**Table of elastic constant C12 and Debye temperature for crystals that contain aluminium**

The table lists the elastic constant C12 and Debye temperature of 10 crystals that contain aluminium. All values were calculated with PET-OMat-S in UPET.

```json
[
  {"crystal": "TiTaAl2", "structure": "P4/mmm", "C12 (GPa)": 42, "elastic Debye temperature (K)": 405.1},
  {"crystal": "Al2CoCu2", "structure": "R3m", "C12 (GPa)": 98, "elastic Debye temperature (K)": 399.8},
  {"crystal": "AlNi4", "structure": "I4/m", "C12 (GPa)": 134, "elastic Debye temperature (K)": 476.0},
  {"crystal": "Cr6AlSiC4", "structure": "P-6m2", "C12 (GPa)": 101, "elastic Debye temperature (K)": 694.4},
  {"crystal": "AlPtIr", "structure": "P3m1", "C12 (GPa)": 152, "elastic Debye temperature (K)": 331.2},
  {"crystal": "LaAl2BiO6", "structure": "P4/mmm", "C12 (GPa)": 128, "elastic Debye temperature (K)": 595.4},
  {"crystal": "Al8Pt3Ru5", "structure": "Pm-3m", "C12 (GPa)": 116, "elastic Debye temperature (K)": 473.1},
  {"crystal": "AlPtMo6", "structure": "Pm-3", "C12 (GPa)": 143, "elastic Debye temperature (K)": 385.8},
  {"crystal": "Ti5Al10Rh", "structure": "P4mm", "C12 (GPa)": 75, "elastic Debye temperature (K)": 543.2},
  {"crystal": "Al3NiAg2", "structure": "P4/mmm", "C12 (GPa)": 96, "elastic Debye temperature (K)": 267.8}
]
```

The Debye temperature of Cr6AlSiC4 is 694.4 K, the highest in the table. The Debye temperature of Al3NiAg2 is 267.8 K, the lowest. In this table, the Debye temperature and the elastic constant C12 show no clear relation. TiTaAl2 and Al2CoCu2 are close in Debye temperature (405.1 K, 399.8 K). They differ clearly in elastic constant C12 (42 GPa, 98 GPa).